Below are 8 point defects in crystals that contain iridium with their change in volume per atom and distance to the site's neighbours. All values were calculated in VASP at the PBE level.

| crystal | crystal structure | defect | change in volume (%) | mean distance to neighbours (Å) |
|---|---|---|---|---|
| IrRu | R-3m | Co-doped, cell of 32 atoms | -0.789 | 2.6839 |
| Co3Ir | P6_3/mmc | Pd-doped, cell of 24 atoms | 0.675 | 2.5873 |
| Sr2Zr2GaIr4 | C2/m | 25% Hf | -0.158 | 2.7515 |
| AlIr | P3m1 | Si-doped, −3% biaxial strain in the (0001) plane, cell of 32 atoms | -0.196 | 2.6454 |
| Ir3RuO8 | Cmmm | Nb-doped, cell of 24 atoms | 1.530 | 1.9949 |
| Ba2CaIrO6 | Fm-3m | Sb-doped, cell of 40 atoms | 0.903 | 2.0099 |
| Rh2Ir | CdI2 type | 25% Ag, −1.6% biaxial strain in the (0001) plane | 0.801 | 2.7254 |
| AgIrRu2 | Pmmm | 25% Pd | 0.933 | 2.7879 |

Range of distance to the site's neighbours: from 1.9949 Å for Nb-doped Ir3RuO8 up to 2.7879 Å for AgIrRu2 with 25% Pd. No clear trend links the distance to the site's neighbours to the change in volume per atom here.